The values below are surface energy and mean nearest-neighbour distance of 15 films with (110) faces that contain phosphorus, computed with PET-MAD-S 1.6 as implemented in UPET.

| crystal | crystal structure | film | surface energy (J/m²) | mean nearest-neighbour distance (Å) |
|---|---|---|---|---|
| LuScP2(110) | P4/mmm | 8.2 Å | 0.9 | 2.663 |
| NbP(110) | I4_1md | 8.2 Å | 2.2 | 2.472 |
| SnP(110) | I4mm | 8.1 Å | 0.5 | 2.584 |
| WP2(110) | C2/m | 8.7 Å | 1.4 | 2.360 |
| AlP(110) | zinc blende | 15.6 Å | 1.0 | 2.349 |
| BaLi4P2(110) | I4_1/amd | 4.9 Å | 0.8 | 2.466 |
| Ga2InP3(110) | Cmc2_1 | 3.9 Å | 0.6 | 2.323 |
| GaPO4(110) | C222_1 | 9.9 Å | 1.0 | 1.586 |
| InP(110) | zinc blende | 4.2 Å | 0.6 | 2.488 |
| BP(110) | zinc blende | 9.6 Å | 2.1 | 1.930 |
| Na2PS3(110) | C2/m | 5.6 Å | 0.2 | 2.280 |
| Ba4P2O(110) | Cmce | 16.2 Å | 0.6 | 2.821 |
| GaP(110) | zinc blende | 9.7 Å | 0.9 | 2.337 |
| Ga3AsP2(110) | Cmc2_1 | 3.8 Å | 0.6 | 2.309 |
| AlInP2(110) | I-42d | 6.0 Å | 0.9 | 2.381 |

The surface energy ranges from 0.2 J/m² for Na2PS3(110) to 2.2 J/m² for NbP(110). The surface energy does not follow the mean nearest-neighbour distance in any clear way here. The surface energy of NbP(110) is 2.2 J/m² and that of InP(110) is 0.6 J/m², although their mean nearest-neighbour distance is nearly the same: 2.472 Å against 2.488 Å.